Table of Poisson's ratio, isotopically pure lattice thermal conductivity at 300 K and Young's modulus for 11 crystals that contain phosphorus. The calculations were done in UPET with PET-MAD-S 1.6.

```
crystal    structure  Poisson's ratio  lattice thermal conductivity at 300 K, single isotopes (W/(m K))  Young's modulus (GPa)
GaB2P3         I-4m2           0.1920                                                              99.8                  249.5
Al4AsP3          R3m           0.2526                                                              59.8                  113.7
Al2GaAsP2      I-4m2           0.2461                                                              46.6                  113.3
GaIn2P3         Imm2           0.2734                                                              40.5                   93.3
Si2P2O        Cmc2_1           0.1083                                                              32.2                   90.3
RuP2            Pnnm           0.1533                                                              24.6                  281.5
GaIn2As2P      I-4m2           0.2800                                                              22.5                   79.6
In5As4P         Imm2           0.3094                                                              21.5                   65.3
GaIn5SbP5       Pmm2           0.2950                                                              13.7                   76.3
In5SbAsP3        R3m           0.3044                                                              11.8                   67.9
Cu2AgPSe4      I-42m           0.3454                                                               0.9                   56.4
```

The Poisson's ratio runs from 0.1083 for Si2P2O up to 0.3454 for Cu2AgPSe4. In most cases the crystal with the higher Young's modulus has the lower Poisson's ratio. Compare Al4AsP3 with Si2P2O: Young's modulus is 113.7 GPa and 90.3 GPa, Poisson's ratio is 0.2526 and 0.1083. So Al4AsP3 has the higher Young's modulus but the higher Poisson's ratio.